Hydrogen interstitials and their calculated defect formation energy and maximum shift of a host atom

The table below lists the defect formation energy and maximum shift of a host atom of 14 hydrogen interstitials, which we calculate with MACE-MPA-0 in MACE.

| crystal | crystal structure | defect | defect formation energy (eV) | max. shift of a host atom (Å) |
|---|---|---|---|---|
| Ba2TiTaO6 | P4/mmm | H interstitial, cell of 31 atoms | 1.814 | 0.57 |
| Al4Ga4As3P5 | Cm | H interstitial, cell of 33 atoms | 1.208 | 0.48 |
| GeC7 | P-43m | H interstitial, cell of 65 atoms | 0.935 | 0.42 |
| AlGaIn2O6 | R3 | H interstitial, cell of 41 atoms | 0.370 | 0.36 |
| InBO3 | R-3c | H interstitial, cell of 41 atoms | 0.310 | 0.28 |
| Al2GaN3 | Immm | H interstitial, cell of 31 atoms | 1.531 | 0.26 |
| SiSnC2 | P3m1 | H interstitial, cell of 33 atoms | 0.781 | 0.23 |
| GaInN2 | P-4m2 | H interstitial, cell of 33 atoms | 0.572 | 0.22 |
| Ba2ScTaO6 | Pmm2 | H interstitial, cell of 31 atoms | 0.273 | 0.20 |
| HfSi2GeO8 | Pmm2 | H interstitial, cell of 25 atoms | 0.340 | 0.18 |
| Nb2Cr2CN | P2_1/m | H interstitial, cell of 25 atoms | -0.144 | 0.12 |
| LaCoSi | P4/nmm | H interstitial, cell of 25 atoms | -1.010 | 0.07 |
| ZrTaNb2N4 | P-6m2 | H interstitial, cell of 33 atoms | 1.028 | 0.05 |
| Pd | fcc | H interstitial, cell of 28 atoms | -0.265 | 0.02 |

The table shows a general tendency for the maximum shift of a host atom to increase along with the defect formation energy, although not in every case. The H interstitial in ZrTaNb2N4 and the H interstitial in InBO3 go against this tendency: the H interstitial in ZrTaNb2N4 has the higher defect formation energy (1.028 eV against 0.310 eV), yet its maximum shift of a host atom is smaller (0.05 Å against 0.28 Å). Splitting the table, we find a mean maximum shift of a host atom of 0.37 Å for the 3 crystals that contain aluminium and of 0.21 Å for the rest. The maximum shift of a host atom is largest for the H interstitial in Ba2TiTaO6, at 0.57 Å, and smallest for the H interstitial in Pd, at 0.02 Å.

Each defect is neutral, and its energy counts the atoms it adds or removes against the pure elements.